**Computed values: Poisson's ratio, bulk modulus and Fermi velocity of crystals with the Heusler structure that contain indium**

Here are 6 crystals with the Heusler structure that contain indium. For each one the table gives the Poisson's ratio, bulk modulus and Fermi velocity. These are calculated values, from PBE runs in GPAW 26.7.0.

| crystal | Poisson's ratio | bulk modulus (GPa) | mean Fermi velocity (×10⁵ m/s) |
|---|---|---|---|
| Li2AlIn | 0.2734 | 38.0 | 11.377 |
| Li2LaIn | 0.2212 | 39.3 | 3.637 |
| Mg2MnIn | 0.3729 | 49.1 | 5.338 |
| LiIn2Pt | 0.3410 | 84.2 | 10.868 |
| LiIn2Rh | 0.3216 | 90.5 | 8.763 |
| LiIn2Ir | 0.3341 | 105.2 | 8.746 |

Li2AlIn has the highest Fermi velocity in the table, at 11.377 ×10⁵ m/s. Li2LaIn has the lowest Fermi velocity, at 3.637 ×10⁵ m/s. The bulk modulus says little about the Fermi velocity here. The two do not follow each other in any clear way.